# Sheets that contain sulfur: ionisation energy, electron affinity and band gap

For 6 sheets that contain sulfur we now have ionisation energy, electron affinity and band gap, calculated at the optB88-vdW level in Quantum ESPRESSO. They are all in the table. The crystal structures were relaxed beforehand with PBE+D3(BJ).

```
crystal                             form  ionisation energy (eV)  electron affinity (eV)  band gap (eV)
SnS2      turned 180°, S over a deeper S                   6.915                   5.557          1.358
HfS2                            2 layers                   6.564                   5.388          1.176
Sb2S3                       single layer                   6.082                   5.272          0.810
MoS2                            4 layers                   5.520                   4.617          0.902
WS2         turned 180°, S over a hollow                   5.545                   4.120          1.425
WMoSe2S2                    single layer                   5.723                   4.004          1.719
```

In most cases the crystal with the larger electron affinity also has the higher ionisation energy. MoS2 and WMoSe2S2 don't fit this. The electron affinity of MoS2 is larger (4.617 eV vs. 4.004 eV), but its ionisation energy of 5.520 eV is lower than the 5.723 eV of WMoSe2S2.